### Crystals that contain gold: Fermi velocity and density of states near the Fermi level

The table lists Fermi velocity and density of states near the Fermi level for 9 crystals that contain gold. All values were calculated with vdW-DF-C09 in SIESTA.

```
crystal,structure,mean Fermi velocity (×10⁵ m/s),DOS within 0.2 eV of the Fermi level (states/eV per atom)
CoCuAuSn,P3m1,3.355,0.66
InNiAu2,P4/mmm,5.306,0.55
TiAu,P4/nmm,4.349,0.51
InAu2Pd,P4/mmm,7.108,0.43
YInAu2,Heusler,8.504,0.40
LuInAu2,Heusler,9.012,0.40
InAu,Imma,10.263,0.32
Ga2Au,antifluorite,11.573,0.32
AuBiS2,Amm2,7.379,0.22
```

The Fermi velocity of Ga2Au is 11.573 ×10⁵ m/s, the highest here. The Fermi velocity of CoCuAuSn is 3.355 ×10⁵ m/s, the lowest here. A higher density of states near the Fermi level mostly goes with a lower Fermi velocity in this table. Compare LuInAu2 with AuBiS2. LuInAu2 has the higher density of states near the Fermi level (0.40 states/eV per atom against 0.22 states/eV per atom), but its Fermi velocity is higher (9.012 ×10⁵ m/s against 7.379 ×10⁵ m/s).